The table lists elastic constant C33, elastic constant C13 and bulk modulus for 19 crystals of space group R3m, all calculated at the LDA level with CP2K 2026.2.

```
crystal     C33 (GPa)  C13 (GPa)  bulk modulus (GPa)
Si6SnC         197.74         53               103.4
CdPbSeS        124.47         46                66.0
MgCdSeS         89.32         39                56.6
Hg2TeS          87.02         39                52.9
Cd2TeS          85.45         37                52.1
CdPbTeSe        80.79         47                60.0
BiSb3Se6        59.03         31                47.8
BiSbSe3         58.61         31                47.4
GeBi2Te3S       58.07         30                44.6
BiSb3S6         55.55         29                48.6
Ge4Te3Se        54.22         29                45.6
GeBi2Te2S2      53.74         30                46.0
BiSbTe3         53.55         30                41.8
GeBi2Se4        51.79         23                39.7
InBiSb2Te6      49.34         31                41.4
In2GeTe3S       49.33         28                44.1
Hg2AsBr         46.08         18                36.4
ZnSnSe2         40.33         14                32.1
BP              18.51          0                69.8
```

Crystals with a higher elastic constant C33 mostly have a higher elastic constant C13 as well, though not in every case. Compare BiSb3S6 with InBiSb2Te6. The elastic constant C33 of BiSb3S6 is 55.55 GPa, that of InBiSb2Te6 49.34 GPa, and yet the elastic constant C13 of BiSb3S6 (29 GPa) is lower than that of InBiSb2Te6 (31 GPa). MgCdSeS is a further exception: its elastic constant C33 of 89.32 GPa is higher than the 80.79 GPa of CdPbTeSe, yet its elastic constant C13, 39 GPa, is lower than that of CdPbTeSe (47 GPa). The elastic constant C13 ranges from 0 GPa for BP to 53 GPa for Si6SnC. Mean elastic constant C13: 42 GPa for the 4 crystals that contain cadmium, 28 GPa for all others.